# The minimum direct gap and electron affinity of sheets that contain hafnium

Here are 6 sheets that contain hafnium, each with its minimum direct gap and electron affinity as calculated using HSE03 in VASP 6.6.1. Before any of these values were calculated, the structures were relaxed using PBE+D3(BJ).

```
crystal            form  minimum direct gap (eV)  electron affinity (eV)
HfIN       single layer                    2.771                   3.823
HfSeS          2 layers                    2.159                   4.964
ZrHfSe4        2 layers                    0.814                   5.037
Hf2TiS6        2 layers                    1.174                   5.420
Hf2TiSnS8  single layer                    1.564                   5.532
HfNCl          2 layers                    3.047                   3.716
```

The electron affinity spans the range from 3.716 eV for HfNCl to 5.532 eV for Hf2TiSnS8. As a loose trend, the electron affinity is smaller in those crystals whose minimum direct gap is larger. One pair that breaks the pattern is Hf2TiSnS8 and ZrHfSe4. Although Hf2TiSnS8 has a larger minimum direct gap (1.564 eV, compared with 0.814 eV for ZrHfSe4), its electron affinity is larger (5.532 eV, compared with 5.037 eV). Averaged over the 3 crystals that contain sulfur, the electron affinity is 5.305 eV. For the others, it is 4.192 eV.